Below are the volume per atom and formation energy of 8 crystals of space group Ibam that contain oxygen, obtained from PBE+U calculations in VASP 6.6.1. Unlike the other columns, the mean atomic mass comes from the formula, not from the calculations.

| crystal | volume per atom (Å³) | mean atomic mass (u) | formation energy (eV/atom) |
|---|---|---|---|
| LiFe3O4 | 10.1 | 30 | -1.71 |
| Rb2Li3CrO4 | 14.5 | 31 | -1.92 |
| Rb2Li3MnO4 | 14.5 | 31 | -1.92 |
| Rb2Li3CoO4 | 14.1 | 31 | -1.79 |
| Cs2Li3VO4 | 15.9 | 40 | -2.01 |
| K2FeAg3O4 | 18.9 | 52 | -0.91 |
| Cs2VTl3O4 | 32.6 | 99 | -1.44 |
| Eu2I2O | 32.3 | 115 | -2.42 |

Ordered by volume per atom, the crystals fall roughly into the same order of mean atomic mass. The trend does not hold for Cs2VTl3O4 relative to Eu2I2O. The volume per atom is larger for Cs2VTl3O4 (32.6 Å³) than for Eu2I2O (32.3 Å³), while the mean atomic mass is lower for Cs2VTl3O4 (99 u) than for Eu2I2O (115 u). Among these crystals, the volume per atom is largest for Cs2VTl3O4 (32.6 Å³) and smallest for LiFe3O4 (10.1 Å³). A mean volume per atom of 13.8 Å³ is found for the 5 crystals that contain lithium, compared with 27.9 Å³ for all others.